Crystals of space group Pmm2 compared by Young's modulus, bulk modulus and minimum optical phonon frequency

Here we turn to 10 crystals of space group Pmm2. Their Young's modulus, bulk modulus and minimum optical phonon frequency, as calculated with PET-OMAD-S in UPET 0.3.1, are listed in the table that follows.

<table>
<tr><th>crystal</th><th>Young's modulus (GPa)</th><th>bulk modulus (GPa)</th><th>min. optical phonon at Γ (cm⁻¹)</th></tr>
<tr><td>GaAg6Sb</td><td>63</td><td>92.74</td><td>56.9</td></tr>
<tr><td>VW3Si4</td><td>236</td><td>204.36</td><td>86.1</td></tr>
<tr><td>Ti2Al5W</td><td>181</td><td>122.84</td><td>139.9</td></tr>
<tr><td>GaCu6Si</td><td>137</td><td>137.55</td><td>99.0</td></tr>
<tr><td>HfVSiGe</td><td>118</td><td>135.61</td><td>48.4</td></tr>
<tr><td>TiTaNbRu3</td><td>151</td><td>232.48</td><td>66.2</td></tr>
<tr><td>AlGa3Sb2P2</td><td>87</td><td>62.22</td><td>51.7</td></tr>
<tr><td>Ga3InSb4</td><td>62</td><td>46.50</td><td>39.7</td></tr>
<tr><td>AlGa3Sb2As2</td><td>81</td><td>54.79</td><td>53.0</td></tr>
<tr><td>Zn2Cd3Pt3</td><td>111</td><td>150.49</td><td>58.2</td></tr>
</table>

We can see a general tendency here: where the bulk modulus is higher, the Young's modulus is mostly higher as well. Zn2Cd3Pt3 is one case that doesn't fit. Its bulk modulus of 150.49 GPa is higher than the 122.84 GPa of Ti2Al5W. Its Young's modulus of 111 GPa is lower than the 181 GPa of Ti2Al5W.